Density, volume per atom, lattice parameter b and lattice parameter c for crystals of space group Pm that contain silicon

The data set covers 13 crystals of space group Pm that contain silicon. Their density, volume per atom, lattice parameter b and lattice parameter c are computed values, from optB88-vdW calculations run in SIESTA.

| crystal | density (g/cm³) | volume per atom (Å³) | b (Å) | c (Å) |
|---|---|---|---|---|
| Si4GeSnC2 | 3.98 | 17.1 | 3.514 | 6.3943 |
| Pt3IrSi3Ge | 12.24 | 15.8 | 3.650 | 6.1243 |
| NiPt3Si2Ge2 | 11.13 | 15.8 | 3.614 | 6.1018 |
| Pd3IrSi3Ge | 8.86 | 15.7 | 3.501 | 6.2583 |
| NiPt3Si3Ge | 10.86 | 15.3 | 3.594 | 6.0479 |
| NiPtSiGe | 9.80 | 15.0 | 3.584 | 6.0448 |
| NiIr3Si3Ge | 11.21 | 14.7 | 3.461 | 6.1844 |
| NiRu3Si3Ge | 7.73 | 13.9 | 3.048 | 6.3498 |
| Ni3IrSi3Ge | 8.06 | 13.5 | 3.411 | 5.9321 |
| Ni3Pd2PtSi3 | 9.22 | 13.4 | 3.386 | 6.3603 |
| Co3NiSi3Ge | 6.52 | 12.5 | 3.197 | 5.9581 |
| Si3Ge3N8 | 4.16 | 11.8 | 3.033 | 7.9289 |
| Si2GeN4 | 3.83 | 11.4 | 3.001 | 7.8561 |

The largest volume per atom in the table belongs to Si4GeSnC2 (17.1 Å³), and the smallest to Si2GeN4 (11.4 Å³). Sorting the table by volume per atom shows that the lattice parameter b is mostly larger where the volume per atom is larger, though not in every case. One counter-example is Si4GeSnC2, whose volume per atom of 17.1 Å³ is larger than the 15.3 Å³ of NiPt3Si3Ge. Even so, its lattice parameter b is smaller, at 3.514 Å compared with 3.594 Å. Moving down the group in the series Ni3IrSi3Ge 13.5 Å³, Pd3IrSi3Ge 15.7 Å³, Pt3IrSi3Ge 15.8 Å³, the volume per atom goes up with each step.